Summary: maximum atomic spin moment and maximum gap near the Fermi level of scandium vacancies

Using VASP 6.6.1 with HSE06, I calculated the maximum atomic spin moment and maximum gap near the Fermi level of 12 scandium vacancies, and these are the values. I used structures that had been relaxed beforehand with r2SCAN.

| crystal | crystal structure | defect | max. spin moment of an atom (μB) | max. gap near the Fermi level (eV) |
|---|---|---|---|---|
| Sc5InN6 | P-3m1 | Sc vacancy (site 3 of 3), cell of 47 atoms | 0.15 | 1.416 |
| ScAlCu2O4 | P-3m1 | Sc vacancy, cell of 31 atoms | 0.29 | 1.776 |
| ScGaN2 | R-3m | Sc vacancy, cell of 27 atoms | 0.31 | 2.004 |
| YScAlInN4 | P2/m | Sc vacancy, cell of 31 atoms | 0.35 | 1.461 |
| LuScB2O6 | R-3 | Sc vacancy, cell of 39 atoms | 0.35 | 5.039 |
| ScInN2 | C2/m | Sc vacancy (site 1 of 2), cell of 23 atoms | 0.36 | 0.980 |
| YSc2In3N6 | Cm | Sc vacancy (site 1 of 2), cell of 23 atoms | 0.36 | 0.662 |
| ScN | zinc blende | Sc vacancy, cell of 31 atoms | 0.46 | 1.448 |
| Sc3Ga2InN6 | Cm | Sc vacancy (site 2 of 3), cell of 23 atoms | 0.49 | 1.325 |
| Sc2Si2O7 | C2/m | Sc vacancy, cell of 32 atoms | 0.62 | 4.464 |
| MgScGaO4 | R3m | Sc vacancy, cell of 27 atoms | 0.66 | 2.537 |
| SrSc2O4 | Cmcm | Sc vacancy, cell of 41 atoms | 0.72 | 2.214 |

The maximum atomic spin moment ranges from 0.15 μB for the Sc vacancy in Sc5InN6 to 0.72 μB for the Sc vacancy in SrSc2O4. In this table I see no clear relation between the maximum atomic spin moment and the maximum gap near the Fermi level. Averaged over the 5 crystals that contain oxygen, the maximum atomic spin moment is 0.53 μB, against 0.35 μB for the rest.